Computed maximum atomic spin moment and gap between filled and empty levels for point defects in crystals that contain aluminium

The table lists the maximum atomic spin moment and gap between filled and empty levels of 8 point defects in crystals that contain aluminium, calculated with PBE in SIESTA. Before these calculations, we relax all crystal structures with LDA.

| crystal | crystal structure | defect | max. spin moment of an atom (μB) | gap between filled and empty levels (eV) |
|---|---|---|---|---|
| Al2AsP | P-4m2 | P vacancy, cell of 63 atoms | 0.13 | 0.000 |
| AlP | zinc blende | P vacancy, cell of 31 atoms | 0.14 | 0.000 |
| AlBN2 | P-4m2 | Al vacancy, −1.2% biaxial strain in the (001) plane, cell of 63 atoms | 0.20 | 0.000 |
| AlInO3 | R3c | Al vacancy, cell of 39 atoms | 0.34 | 0.000 |
| Al2GaInN4 | P-42m | N interstitial, cell of 33 atoms | 0.37 | 0.703 |
| Al5GaN6 | Cm | Al vacancy (site 5 of 5), cell of 35 atoms | 0.54 | 0.331 |
| GaAlN2 | P3m1 | Al vacancy, cell of 35 atoms | 0.66 | 0.196 |
| Al2CoO4 | spinel | O vacancy, cell of 27 atoms | 2.56 | 0.222 |

The table shows a tendency for the gap between filled and empty levels to increase along with the maximum atomic spin moment. Counter to this tendency, the gap between filled and empty levels of the Al vacancy in GaAlN2 (0.196 eV) is smaller than that of the N interstitial in Al2GaInN4 (0.703 eV), even though the maximum atomic spin moment of the Al vacancy in GaAlN2 is larger (0.66 μB vs 0.37 μB). For the 3 crystals that contain gallium, the mean gap between filled and empty levels comes to 0.410 eV. The remaining crystals average 0.044 eV.